**Table of outward shift of the neighbours, maximum shift of a host atom and defect formation energy for zirconium vacancies in crystals that contain nitrogen**

We calculated the outward shift of the neighbours, maximum shift of a host atom and defect formation energy of 12 zirconium vacancies in crystals that contain nitrogen with PET-OMAD-S in UPET 0.3.1. The results are collected in the table below.

```
crystal    crystal structure                                                                 defect  mean outward shift of neighbours (Å)  max. shift of a host atom (Å)  defect formation energy (eV)
ZrHf3N4                Pm-3m                                           Zr vacancy, cell of 31 atoms                                   0.0                           0.06                          2.85
ZrHfMoN3                P3m1                             Zr vacancy (site 1 of 2), cell of 47 atoms                                   0.0                           0.07                          3.01
ZrNbCN                P4/mmm  Zr vacancy, +3.6% biaxial strain in the (001) plane, cell of 31 atoms                                   0.0                           0.08                          4.71
Zr3HfCN3                 R3m                             Zr vacancy (site 2 of 3), cell of 31 atoms                                   0.1                           0.10                          5.45
Zr3TiN4                Pm-3m                                           Zr vacancy, cell of 31 atoms                                   0.0                           0.10                          3.93
Zr4HfC2N3                R3m                             Zr vacancy (site 1 of 4), cell of 29 atoms                                   0.1                           0.11                          5.82
Zr7HfN8                 C2/m                             Zr vacancy (site 3 of 4), cell of 31 atoms                                   0.1                           0.12                          3.34
Zr4C3N                 Pm-3m                     Zr vacancy (next to 4 C and 2 N), cell of 31 atoms                                   0.1                           0.12                          7.55
Zr4HfCN4                R-3m                             Zr vacancy (next to 6 N), cell of 29 atoms                                   0.1                           0.12                          3.63
ZrN                   I4/mmm    Zr vacancy, +3% biaxial strain in the (001) plane, cell of 31 atoms                                   0.1                           0.13                          3.79
Zr4Al2CN               P-3m1                             Zr vacancy (next to 3 C), cell of 31 atoms                                   0.1                           0.13                          5.38
ZrHfN                 Pmn2_1                                           Zr vacancy, cell of 23 atoms                                   0.1                           0.15                          3.50
```

When the crystals are compared by maximum shift of a host atom, those with a larger maximum shift of a host atom mostly also have a larger outward shift of the neighbours. The energies below describe neutral defects. Any atom added or removed is exchanged with the pure element.